This data set contains 14 crystals that contain arsenic. For each, UPET with PET-OMat-S provides the calculated density and formation energy.

| crystal | structure | density (g/cm³) | formation energy (eV/atom) |
|---|---|---|---|
| ZnSnSbAs | R3m | 5.4 | -0.081 |
| Mg3As2 | P4_2/nmc | 3.0 | -0.607 |
| SbAsTe2Se | Imm2 | 6.1 | 0.053 |
| NbTl6AsSe8 | P-43m | 6.5 | -0.423 |
| BaFeHgAs2 | I-4m2 | 7.3 | -0.270 |
| Al4GaAs5 | R3m | 3.9 | -0.451 |
| ZrAsP | Pmc2_1 | 6.0 | -0.884 |
| Y4ScAs5 | I4/m | 5.4 | -1.504 |
| Ga6BSb4As3 | R3m | 5.3 | -0.079 |
| MgNiAsCl | P-6m2 | 3.7 | -0.239 |
| Ta2Nb2SbAs4P3 | Cm | 8.1 | -0.456 |
| B5As2P3 | Imm2 | 3.9 | -0.242 |
| Fe2As | P-62m | 8.2 | -0.043 |
| AlGa3As2P2 | I2_12_12_1 | 4.2 | -0.411 |

In these data, the density does not follow the formation energy in any clear way. The mean formation energy is -0.141 eV/atom among the 4 crystals that contain antimony and -0.507 eV/atom among the others. Nearly equal formation energies (-0.451 eV/atom for Al4GaAs5, -0.456 eV/atom for Ta2Nb2SbAs4P3) go with clearly different densities (3.9 g/cm³ and 8.1 g/cm³). SbAsTe2Se has the highest formation energy in the table, at 0.053 eV/atom, and Y4ScAs5 has the lowest, at -1.504 eV/atom.

These calculations do not show whether all of these crystals can be made, and some exist only on paper.